Calculations with PBEsol in the unnamed plane-wave code were carried out for 9 crystals of space group I4/mmm, and the resulting maximum atomic spin moment and volume per atom are tabulated below.

| crystal | max. spin moment of an atom (μB) | volume per atom (Å³) |
|---|---|---|
| TiIn2Co5N2 | 0.92 | 11.505 |
| Ca2Eu2As2O | 6.76 | 22.777 |
| MnCo5Pd2 | 3.11 | 11.855 |
| CsCr2P2 | 1.90 | 22.263 |
| Ta2AlRuPb4O12 | 0.55 | 12.428 |
| La2CoO4 | 1.31 | 12.839 |
| HoOs2Pb2 | 3.51 | 22.401 |
| Ba2CoCu2S2O2 | 1.66 | 16.311 |
| Mn8Cr | 0.97 | 10.560 |

Of the crystals listed, Ca2Eu2As2O has the largest maximum atomic spin moment (6.76 μB), while Ta2AlRuPb4O12 has the smallest maximum atomic spin moment (0.55 μB). The maximum atomic spin moment and the volume per atom are seen to rise together in most cases, so that crystals with a larger maximum atomic spin moment tend to show a larger volume per atom. The trend does not hold for MnCo5Pd2 and La2CoO4: although MnCo5Pd2 has the larger maximum atomic spin moment of the two (3.11 μB against 1.31 μB), its volume per atom of 11.855 Å³ is smaller than the 12.839 Å³ of La2CoO4.